The table lists the minimum direct gap and mean nearest-neighbour distance of 7 crystals that contain silicon, calculated with PBE in CP2K 2026.2.

```
crystal       structure  minimum direct gap (eV)  mean nearest-neighbour distance (Å)
Sr2Si      antifluorite                    0.428                                3.310
SiSn2PbO8            C2                    0.844                                1.915
Si5SnC6            P31m                    2.647                                1.915
Si3N4              P31c                    4.806                                1.740
TiSi2SnO8            P3                    3.482                                1.713
MgSiO3             R-3c                    3.757                                1.702
HfSiO4             P2_1                    4.982                                1.682
```

- The mean nearest-neighbour distance tends to be smaller where the minimum direct gap is larger.
- An exception: the minimum direct gap of Si3N4 is larger than that of TiSi2SnO8 (4.806 eV against 3.482 eV), but its mean nearest-neighbour distance is larger (1.740 Å against 1.713 Å).
- Sr2Si has the largest mean nearest-neighbour distance in the table, 3.310 Å, and HfSiO4 the smallest, 1.682 Å.